# Outward shift of the neighbours, defect formation energy and maximum shift of a host atom of phosphorus vacancies: calculated values

Listed below are 10 phosphorus vacancies with their outward shift of the neighbours, defect formation energy and maximum shift of a host atom. These are calculated values, obtained with PET-OMat-S in UPET.

| crystal | crystal structure | defect | mean outward shift of neighbours (Å) | defect formation energy (eV) | max. shift of a host atom (Å) |
|---|---|---|---|---|---|
| RuP4 | P-1 | P vacancy (site 2 of 6), cell of 29 atoms | -0.06 | 2.8 | 0.24 |
| GaIn2As2P | P3m1 | P vacancy, cell of 23 atoms | -0.14 | 2.3 | 0.15 |
| Al4AsP3 | R3m | P vacancy (site 2 of 6), cell of 47 atoms | -0.10 | 3.9 | 0.19 |
| Al5GaP6 | Cm | P vacancy (site 5 of 6), cell of 35 atoms | -0.10 | 3.6 | 0.13 |
| AlGa5As4P2 | R3 | P vacancy (next to 4 Ga), cell of 23 atoms | -0.17 | 3.1 | 0.22 |
| SrMn2P2 | P-3m1 | P vacancy, cell of 29 atoms | -0.02 | 3.9 | 0.11 |
| Na4CuAuP2 | C2/m | P vacancy, cell of 31 atoms | -0.01 | 2.2 | 0.16 |
| AlGa3P4 | Amm2 | P vacancy (next to 4 Ga), cell of 31 atoms | -0.13 | 3.1 | 0.17 |
| GaIn2P3 | Imm2 | P vacancy (next to 2 Ga and 2 In), cell of 29 atoms | 0.00 | 2.4 | 0.41 |
| Al3In2P5 | Imm2 | P vacancy (site 1 of 3), cell of 29 atoms | -0.05 | 3.3 | 0.61 |

The outward shift of the neighbours is largest for the P vacancy in GaIn2P3 and smallest for the P vacancy in AlGa5As4P2, at 0.00 Å and -0.17 Å. The maximum shift of a host atom does not follow the outward shift of the neighbours in any clear way here. Of the crystals in the table, 3 contain arsenic. Their mean outward shift of the neighbours is -0.14 Å, while that of the others is -0.05 Å.

The defects in question are neutral. In computing their energies, atoms are taken to be exchanged with the pure elements.